Here you find 7 crystals of space group P1 that contain nitrogen with their density and band gap, each calculated with PBE in VASP 6.6.1.

| crystal | density (g/cm³) | band gap (eV) |
|---|---|---|
| Y4Sc2AlInN8 | 5.5 | 1.0 |
| Al4GaIn3N8 | 5.2 | 1.5 |
| In6Sb2As2PN | 5.5 | 0.0 |
| MgZn3Si4N8 | 4.3 | 3.3 |
| TaNbAl2N4O2 | 4.2 | 2.8 |
| In4As2PN | 5.5 | 0.0 |
| Al3GaIn2P2N4 | 4.5 | 1.4 |

You can see a tendency for the density to be lower where the band gap is larger. The tendency breaks for Al4GaIn3N8 and Al3GaIn2P2N4. With 1.5 eV against 1.4 eV, the band gap of Al4GaIn3N8 is larger, yet its density (5.2 g/cm³) is higher than that of Al3GaIn2P2N4 (4.5 g/cm³).